### Densities of states near the Fermi level for a set of crystals of space group P3m1

The table below lists the densities of states near the Fermi level of 12 crystals of space group P3m1, calculated with revPBE in Quantum ESPRESSO 7.5. I should mention that the geometries were relaxed with PBEsol before these calculations were done. The mean atomic mass is given by the formula alone, so it is not a calculated result.

| crystal | DOS within 0.2 eV of the Fermi level (states/eV per atom) | mean atomic mass (u) |
|---|---|---|
| In3Sb2P | 0.05 | 103 |
| InAgSe2 | 0.18 | 95 |
| Al2B2SbN3 | 0.20 | 30 |
| TaSiC2 | 0.21 | 58 |
| Ta2V2CrN5 | 0.24 | 59 |
| TlAgSe2 | 0.26 | 118 |
| WSiC2 | 0.34 | 59 |
| Cu2AsCl | 0.38 | 59 |
| TiWN | 0.40 | 82 |
| Al2NiCuPt | 0.44 | 74 |
| Ni3PtSiGe | 0.55 | 79 |
| Ni3PdSiGe | 0.55 | 64 |

If you separate the 3 crystals that contain nickel from the others, the mean density of states near the Fermi level comes to 0.51 states/eV per atom for them and 0.25 states/eV per atom for the rest. I don't see a clear connection between the density of states near the Fermi level and the mean atomic mass in these results.